Drude plasma energy, mean nearest-neighbour distance and product of resistivity and mean free path for a set of crystals that contain silver

We calculated the Drude plasma energy, mean nearest-neighbour distance and product of resistivity and mean free path of 6 crystals that contain silver with PBEsol, using GPAW 26.7.0. The results are collected in the table.

\begin{tabular}{lrrr}
\hline
crystal & Drude plasma energy (eV) & mean nearest-neighbour distance (Å) & resistivity × mean free path (×10⁻¹⁶ Ω m²) \\
\hline
AlAg3 (Fm-3m) & 8.846 & 2.7659 & 8.6 \\
AgAu (P4/mmm) & 8.405 & 2.8663 & 9.3 \\
Ag3Sn (P-3m1) & 8.247 & 2.8630 & 9.5 \\
AlAg (R-3m) & 8.054 & 2.7703 & 8.5 \\
AgPt (P4/mmm) & 6.897 & 2.7514 & 8.2 \\
Al2CuAg (P3m1) & 6.818 & 2.6284 & 11.1 \\
\hline
\end{tabular}

On the whole, a larger mean nearest-neighbour distance goes together with a higher Drude plasma energy in this table. The tendency does not hold for Ag3Sn and AlAg3. With 2.8630 Å against 2.7659 Å, Ag3Sn has the larger mean nearest-neighbour distance, but with 8.247 eV against 8.846 eV, its Drude plasma energy is lower.